### Onset of strong absorption, reflectance at 589 nm and median optical transition energy for crystals that contain sulfur

Below you will find 9 crystals that contain sulfur, each with its onset of strong absorption, reflectance at 589 nm and median optical transition energy. These numbers were calculated, not measured: the method is r2SCAN (shifted to the HSE06 gap), and the program is VASP 6.6.1.

```
crystal	structure	onset of absorption above 10 per μm (eV)	reflectance at 589 nm (%)	median optical transition energy (eV)
Cu2GeS3	Cc	1.8	32.59	4.74
AgGaS2	I4/mcm	3.4	20.92	6.45
Ca2Ag3AuSi2S8	P2	3.4	20.22	6.54
AlCuS2	R3m	3.1	20.10	7.11
Ca2AgAu3Si2S8	P2	3.5	18.96	6.63
Ba3As2S8	P-3m1	4.0	16.32	7.34
LaSO	Cmce	4.4	16.09	8.16
Ba3P2S8	P-3m1	4.4	15.25	7.79
CuCSN	P6_3mc	4.2	14.30	6.74
```

Of all the crystals in the table, LaSO has the highest median optical transition energy, 8.16 eV, and Cu2GeS3 has the lowest, 4.74 eV. Crystals with a higher onset of strong absorption mostly have a higher median optical transition energy as well.

Ca2AgAu3Si2S8 and AlCuS2 go against this. With 3.5 eV, Ca2AgAu3Si2S8 has the higher onset of strong absorption (for AlCuS2 it is 3.1 eV), but the median optical transition energy of Ca2AgAu3Si2S8, 6.63 eV, is lower than that of AlCuS2, 7.11 eV. The 3 crystals that contain copper have a mean median optical transition energy of 6.20 eV. For the others, the mean is 7.15 eV.